Calculated values of lattice parameter a and band gap are given for 7 crystals of space group P6_3mc that contain selenium. The calculations used r2SCAN+rVV10 in the unnamed plane-wave code. Mean atomic masses are given for reference and follow from the formulae.

```
crystal  a (Å)  band gap (eV)  mean atomic mass (u)
ZnPbSe2   4.03           0.85                   108
Ga2TeSe   3.92           0.89                    87
GaInSe2   3.88           0.92                    86
GaSe      3.75           1.44                    74
NiSe2     3.52           0.00                    72
MoTeSe    3.42           0.81                   101
WTeSe     3.42           0.94                   130
```

Sorting by mean atomic mass does not bring the lattice parameter a into any clear order. The mean lattice parameter a is 3.85 Å over the 3 crystals that contain gallium and 3.60 Å over the remainder.